# Crystals of space group Pc that contain nitrogen compared by lattice parameter c, formation energy, mean nearest-neighbour distance and lattice parameter b

The table lists the lattice parameter c, formation energy, mean nearest-neighbour distance and lattice parameter b of 6 crystals of space group Pc that contain nitrogen, calculated with PBEsol in Quantum ESPRESSO.

| crystal | c (Å) | formation energy (eV/atom) | mean nearest-neighbour distance (Å) | b (Å) |
|---|---|---|---|---|
| HfWN2O2 | 5.1978 | −1.8696 | 1.9774 | 5.0382 |
| ZrWN2O2 | 5.2006 | −1.8215 | 1.9803 | 5.0513 |
| MgZnSi2N4 | 8.0833 | −1.1210 | 1.8207 | 5.2545 |
| Mg2SiGeN4 | 8.2794 | −1.0040 | 1.8438 | 5.3888 |
| Zn2SiGeN4 | 5.3374 | −0.6203 | 1.8447 | 6.3305 |
| Zn2GeSnN4 | 5.6289 | −0.1835 | 1.9456 | 6.5807 |

When the crystals are ranked by formation energy, their ranking by lattice parameter b is identical. The largest lattice parameter b in the table is that of Zn2GeSnN4, 6.5807 Å, and the smallest is that of HfWN2O2, 5.0382 Å. Calculations of this kind do not show whether all of these crystals can be made. Some of them exist only on paper.